**Elastic constant C33, elastic constant C44 and transverse speed of sound of crystals of two elements**

Below are elastic constant C33, elastic constant C44 and transverse speed of sound of 11 crystals of two elements, calculated with PET-MAD-S 1.6 using UPET 0.3.1. Mean atomic mass comes straight from the formula, not from the calculations.

| crystal | structure | C33 (GPa) | C44 (GPa) | transverse speed of sound (km/s) | mean atomic mass (u) |
|---|---|---|---|---|---|
| WSe3 | P4/nmm | 12.77 | 7 | 1.61 | 105.19 |
| CaAl2 | P6/mmm | 42.88 | 46 | 4.10 | 31.35 |
| LiSb | P4/mmm | 60.06 | 7 | 1.73 | 64.35 |
| Ge4Sn | I-4m2 | 86.62 | 39 | 2.42 | 81.85 |
| ZnSe | wurtzite | 116.95 | 24 | 2.32 | 72.18 |
| SiGe5 | P-3m1 | 132.10 | 36 | 2.87 | 65.21 |
| Al5Pd | I4/mcm | 214.60 | 44 | 3.51 | 40.22 |
| Nb2W3 | I4/mmm | 274.42 | 70 | 2.31 | 147.47 |
| TeO3 | R-3c | 280.33 | 168 | 4.15 | 43.90 |
| YB2 | P6/mmm | 305.18 | 125 | 5.09 | 36.84 |
| RhRu3 | P-6m2 | 531.53 | 118 | 3.34 | 101.53 |

YB2 tops the table in transverse speed of sound with 5.09 km/s, while WSe3 sits at the bottom with 1.61 km/s. The transverse speed of sound and the elastic constant C44 tend to move together: higher transverse speed of sound, higher elastic constant C44. An exception: SiGe5 has a higher transverse speed of sound than Nb2W3 (2.87 km/s, 2.31 km/s), and still its elastic constant C44 is lower (36 GPa, 70 GPa). The transverse speed of sound of CaAl2 and TeO3 is nearly the same, 4.10 km/s vs 4.15 km/s, while the elastic constant C44 is 46 GPa vs 168 GPa.